A table of density of states near the Fermi level and work function for films that contain silver

Using PBE+D3 in GPAW 26.7.0, we calculated the density of states near the Fermi level and work function of 6 films that contain silver, and the results are listed below. The structures used here had been relaxed beforehand with a different method, PBEsol.

| crystal | crystal structure | film | DOS within 0.2 eV of the Fermi level (states/eV per atom) | work function (eV) |
|---|---|---|---|---|
| SrZn2Ag(110) | P4/mmm | 12.1 Å | 0.499 | 2.9 |
| Al2CuAg(110) | P4mm | 5.9 Å | 0.364 | 4.4 |
| Ag3Sn(100) | Pmmn | 11.9 Å | 0.281 | 4.4 |
| MgAg2(001) | – | 10 Å, Ag at the surface | 0.313 | 4.1 |
| In2AgAuO4(11-20) | P-6m2 | 6.6 Å | 0.073 | 4.6 |
| NaTl2Ag(001) | – | 8 Å, Ag at the surface | 0.700 | 3.8 |

In most cases, the crystals with a higher density of states near the Fermi level show a smaller work function. Counterexample: Al2CuAg(110), density of states near the Fermi level 0.364 states/eV per atom, work function 4.4 eV, against MgAg2(001), density of states near the Fermi level 0.313 states/eV per atom, work function 4.1 eV. The density of states near the Fermi level is higher for Al2CuAg(110), the work function larger. At the top end of the work function range sits In2AgAuO4(11-20) with 4.6 eV, and at the bottom end sits SrZn2Ag(110) with 2.9 eV.